### Results for point defects in crystals that contain tin, defect formation energy and maximum shift of a host atom

Calculated defect formation energy and maximum shift of a host atom are given for 12 point defects in crystals that contain tin. The calculations were done with PET-OMAD-S in UPET 0.3.1.

```
crystal,crystal structure,defect,defect formation energy (eV),max. shift of a host atom (Å)
Si2GeSnC2,P3m1,"Si-on-Ge antisite (site 2 of 2), cell of 36 atoms",-0.18,0.04
CaHfAg2Sn4,P4/mmm,"Ag vacancy (next to 4 Ca and 8 Sn), cell of 31 atoms",0.25,0.07
Ti2ZnSn,Pmmm,"Ti vacancy, cell of 31 atoms",1.49,0.10
ZrSnSe2S2,Cm,"Sn-on-Zr antisite (site 2 of 2), cell of 24 atoms",3.11,0.12
GeSn4Te4Se,R3m,"Sn vacancy (site 3 of 4), cell of 29 atoms",0.62,0.15
MgCdSn2O6,R3,"Cd-on-Mg antisite, cell of 40 atoms",3.61,0.17
Si4Ge5Sn,Imm2,"Sn-on-Si antisite (site 1 of 4), cell of 30 atoms",0.19,0.20
Cu5AuSn2,Amm2,"Au vacancy, cell of 31 atoms",0.43,0.23
SnPb5Se2S4,C2/m,"S vacancy (next to 4 Pb and 2 Sn), cell of 23 atoms",2.15,0.47
Sn4TeS7,–,"Sn vacancy (next to 6 S), sheet, cell of 35 atoms",3.75,0.86
Si5Ge6Sn,Pmm2,"Si vacancy (site 1 of 3), cell of 23 atoms",2.14,1.09
TaSi3SnC3,Pmm2,"Sn interstitial, cell of 33 atoms",-0.15,2.28
```

- No clear tendency links the defect formation energy to the maximum shift of a host atom in these data.
- Averaged over the 4 crystals that contain silicon, the maximum shift of a host atom is 0.90 Å. Averaged over the others, it is 0.27 Å.
- At the top of the range in maximum shift of a host atom stands the Sn interstitial in TaSi3SnC3, with 2.28 Å. At the bottom stands the Si-on-Ge antisite in Si2GeSnC2, with 0.04 Å.

Neutral defects are considered. The energies are for atoms exchanged with the pure elements.